**Table of density of states near the Fermi level and basal-plane Drude plasma energy for crystals of space group I4/mmm**

The table listed the density of states near the Fermi level and basal-plane Drude plasma energy of 9 crystals of space group I4/mmm, calculated with PBEsol in Quantum ESPRESSO.

\begin{tabular}{lrr}
\hline
crystal & DOS within 0.2 eV of the Fermi level (states/eV per atom) & basal-plane Drude plasma energy (eV) \\
\hline
TaAs2 & 0.44 & 8.3 \\
TaW2 & 0.38 & 7.1 \\
NbSi2 & 0.32 & 5.6 \\
BaNi2P2 & 0.73 & 5.6 \\
Al3Os2 & 0.40 & 5.1 \\
TiAl2Mo & 0.59 & 4.4 \\
YIr2Si2 & 0.34 & 3.8 \\
WGe2 & 0.28 & 2.9 \\
CaRh2P2 & 0.57 & 2.5 \\
\hline
\end{tabular}

The highest density of states near the Fermi level was calculated for BaNi2P2, at 0.73 states/eV per atom, and the lowest density of states near the Fermi level for WGe2, at 0.28 states/eV per atom. In these data, the density of states near the Fermi level did not follow the basal-plane Drude plasma energy in any recognisable way.